## Results for films that contain nitrogen: ionisation energy, surface energy and band gap

The following table summarises the ionisation energy, surface energy and band gap obtained so far for 11 films that contain nitrogen. Every value comes from a calculation with r2SCAN, run in the unnamed plane-wave code.

```
crystal	crystal structure	film	ionisation energy (eV)	surface energy (J/m²)	band gap (eV)
BN(110)	zinc blende	15.3 Å	6.907	3.0	3.1
Si2N2O(010)	Cmc2_1	5.5 Å	6.559	2.3	3.2
Ga2PN(11-20)	P3m1	3.5 Å	5.694	0.3	2.6
Al2InN3(11-20)	P3m1	6.5 Å	5.446	1.8	1.6
HfNF(110)	half-Heusler	16.3 Å	5.153	1.2	3.6
InBPN(11-20)	P3m1	5.1 Å	5.095	0.8	0.7
AlGaAsN(11-20)	P3m1	7.0 Å	5.088	0.1	1.3
MgZn2N2(11-20)	P-3m1	8.3 Å	4.815	1.8	0.4
Sc3GaIn2N6(100)	C2/m	9.7 Å	4.311	2.0	0.2
Sc4AlN5(010)	Immm	4.4 Å	3.647	1.2	1.2
Y2ScGaN4(11-20)	R3m	6.6 Å	3.425	1.9	1.6
```

The highest ionisation energy in the table belongs to BN(110) (6.907 eV), and the lowest to Y2ScGaN4(11-20) (3.425 eV). The table suggests that a larger band gap goes, more often than not, with a higher ionisation energy.

The comparison between Y2ScGaN4(11-20) and InBPN(11-20) runs the other way. Although the band gap of Y2ScGaN4(11-20) is larger, at 1.6 eV against 0.7 eV, its ionisation energy is lower, at 3.425 eV against 5.095 eV. With a band gap of 3.6 eV against 3.1 eV for BN(110), HfNF(110) too has the larger band gap of its pair, and yet its ionisation energy, at 5.153 eV, is lower than the 6.907 eV found for BN(110). Taking the mean ionisation energy separately, we obtain 3.794 eV for the 3 crystals that contain scandium and 5.595 eV for all others.